This table holds calculated band gaps for 9 crystals that contain tin. I ran the calculations in GPAW at the SCAN level. Before the calculations, the crystal structures had been relaxed with PBEsol. The mean atomic mass in the table is not a calculated result. It follows from the formula.

| crystal | structure | band gap (eV) | mean atomic mass (u) |
|---|---|---|---|
| Si3Ge5Sn3C | P3m1 | 0.0 | 68 |
| PtSn2 | fluorite | 0.0 | 144 |
| Si4Ge3Sn | P3m1 | 0.0 | 56 |
| SnS2 | rutile | 0.0 | 61 |
| Si3Sn | P-4m2 | 0.4 | 51 |
| GeSnO4 | Pmn2_1 | 1.6 | 43 |
| SnSiO4 | Cmmm | 2.9 | 35 |
| HfSnO4 | Cmmm | 3.0 | 60 |
| BaSrTiSnO6 | I-4 | 3.6 | 49 |

- As a rule, the band gap falls as the mean atomic mass rises in this table, though not in every case.
- The tendency does not hold for HfSnO4 and Si3Sn. The mean atomic mass of HfSnO4 is higher (60 u against 51 u), but its band gap (3.0 eV) is larger than that of Si3Sn (0.4 eV).
- The same break occurs between BaSrTiSnO6 and SnSiO4, too. In my data BaSrTiSnO6 has a mean atomic mass of 49 u and SnSiO4 one of 35 u, so the mean atomic mass of BaSrTiSnO6 is higher. Even so, the band gap of BaSrTiSnO6 comes out at 3.6 eV, which is larger than the 2.9 eV of SnSiO4.
- A mean band gap of 2.8 eV is found for the 4 crystals that contain oxygen, against 0.1 eV for the remaining ones.
- The band gap of SnS2 is 0.0 eV and that of HfSnO4 is 3.0 eV, although the mean atomic mass of the two hardly differs (61 u and 60 u).